# Basal-plane product of resistivity and mean free path, basal-plane Drude plasma energy, c-axis phonon-limited resistivity at 300 K and Debye temperature computed for crystals of space group P4/mmm

The table lists basal-plane product of resistivity and mean free path, basal-plane Drude plasma energy, c-axis phonon-limited resistivity at 300 K and Debye temperature for 20 crystals of space group P4/mmm, calculated with PBEsol in the unnamed code.

```
crystal   basal-plane product of resistivity and mean free path (×10⁻¹⁶ Ω m²)  basal-plane Drude plasma energy (eV)  c-axis phonon-limited resistivity at 300 K (μΩ cm)  elastic Debye temperature (K)
IrRu                                                                    3.869                                 10.08                                                5.96                          513.3
TaNb                                                                    4.409                                  8.16                                               20.13                          251.1
AgIr2W                                                                  5.437                                  7.70                                               23.12                          327.1
NbIrRu2                                                                 5.738                                  7.30                                               10.06                          469.5
NbPtRu2                                                                 7.332                                  6.26                                               13.37                          476.9
Ti2NiW                                                                  7.549                                  5.13                                               31.29                          348.5
AlCuRh2                                                                 8.292                                  4.62                                               13.13                          433.0
Ta2CuW                                                                  9.247                                  4.79                                               24.82                          281.8
TaAl2Rh                                                                 9.712                                  5.75                                               27.70                          386.1
Al2NiCu                                                                10.066                                  6.86                                                6.37                          490.6
ZrTaAl2                                                                10.936                                  5.29                                               19.64                          370.6
Al2CuRu                                                                11.951                                  5.88                                               11.19                          510.1
MgTaPt2                                                                12.185                                  5.60                                                7.34                          327.9
AlCo2Mo                                                                12.241                                  4.83                                                7.43                          599.5
CaCuO2                                                                 12.271                                  5.31                                              237.80                          560.6
Y3Zn2Au                                                                13.962                                  3.65                                               82.59                          260.3
CoMoSi4                                                                16.571                                  4.38                                               41.95                          672.2
Ti3AlRu2                                                               17.343                                  2.80                                               59.97                          458.3
HfRu2Ge                                                                20.804                                  3.77                                               88.38                          336.0
Al2PtRu                                                                20.912                                  4.72                                                4.08                          451.2
```

At 672.2 K, the Debye temperature of CoMoSi4 is the highest Debye temperature in the table. At 251.1 K, that of TaNb is the lowest Debye temperature. No clear link between c-axis phonon-limited resistivity at 300 K and Debye temperature appears in these data. The 5 crystals that contain tantalum have a mean Debye temperature of 323.5 K, the others one of 460.5 K.